**A table of mean nearest-neighbour distance and density for crystals of space group P-3m1**

For this table we took 8 crystals of space group P-3m1 and ran AM05 calculations in SIESTA to get their mean nearest-neighbour distance and density. The mean atomic mass was simply worked out from each formula and was not part of the calculated results.

```
crystal	mean nearest-neighbour distance (Å)	density (g/cm³)	mean atomic mass (u)
CaMg2Sb2	2.9367	3.9	66.4
SrAl2Si2	2.6462	3.0	39.6
CoNiTe4	2.5576	7.8	104.7
SiSn	2.5417	4.5	73.4
Li2InRhO4	1.8773	4.8	37.0
Re2MoO9	1.8716	6.3	51.0
Li2GaRhO4	1.8499	4.5	31.3
Li2AlRhO4	1.8385	4.0	26.0
```

Looking down the mean nearest-neighbour distance column, CaMg2Sb2 came out on top with 2.9367 Å, while Li2AlRhO4 was at the other end with 1.8385 Å. On the whole, mean nearest-neighbour distance and mean atomic mass moved together here. Where the mean nearest-neighbour distance was larger, the mean atomic mass was mostly higher.

Take CaMg2Sb2 and CoNiTe4. CaMg2Sb2 had a larger mean nearest-neighbour distance (2.9367 Å vs. 2.5576 Å) but a lower mean atomic mass (66.4 u vs. 104.7 u), which went against the trend. We saw the same thing again with SrAl2Si2 and SiSn. Of the two, SrAl2Si2 had the larger mean nearest-neighbour distance (2.6462 Å versus 2.5417 Å), and still it had the lower mean atomic mass, 39.6 u versus 73.4 u. Swapping one element for the next one down its group, as in Li2AlRhO4 1.8385 Å, Li2GaRhO4 1.8499 Å, Li2InRhO4 1.8773 Å, raised the mean nearest-neighbour distance at each step.